## Films that contain copper: ionisation energy and band gap

Below are ionisation energy and band gap of 10 films that contain copper. None of the values is measured. They were computed in VASP with PBEsol.

```json
[
  {"crystal": "LiCu2F5(001)", "crystal structure": "Cmcm", "film": "4.9 Å", "ionisation energy (eV)": 7.473, "band gap (eV)": 0.21},
  {"crystal": "Li3Cu2I5(001)", "crystal structure": "–", "film": "15 Å, Cu at the surface", "ionisation energy (eV)": 5.013, "band gap (eV)": 0.61},
  {"crystal": "NbCuO3(11-20)", "crystal structure": "R-3c", "film": "7.7 Å", "ionisation energy (eV)": 5.654, "band gap (eV)": 0.95},
  {"crystal": "Cu2S(001)", "crystal structure": "P4_32_12", "film": "7.8 Å", "ionisation energy (eV)": 4.699, "band gap (eV)": 0.95},
  {"crystal": "YCuTe2(11-20)", "crystal structure": "P3m1", "film": "4.3 Å", "ionisation energy (eV)": 5.058, "band gap (eV)": 1.46},
  {"crystal": "In2CuAuO4(010)", "crystal structure": "C2/m", "film": "5.0 Å", "ionisation energy (eV)": 4.660, "band gap (eV)": 0.26},
  {"crystal": "CuBiSeO(100)", "crystal structure": "P4/nmm", "film": "3.9 Å", "ionisation energy (eV)": 3.874, "band gap (eV)": 0.43},
  {"crystal": "LaCuSeO(100)", "crystal structure": "P4/nmm", "film": "8.0 Å", "ionisation energy (eV)": 3.686, "band gap (eV)": 1.40},
  {"crystal": "TaCuS3(001)", "crystal structure": "Pnma", "film": "5.8 Å", "ionisation energy (eV)": 5.442, "band gap (eV)": 0.35},
  {"crystal": "GaCu2BS4(100)", "crystal structure": "I-4", "film": "5.1 Å", "ionisation energy (eV)": 5.609, "band gap (eV)": 0.92}
]
```

No crystal here exceeds YCuTe2(11-20) in band gap, at 1.46 eV. None falls below LiCu2F5(001), at 0.21 eV. In this set, the ionisation energy does not follow the band gap in any clear way.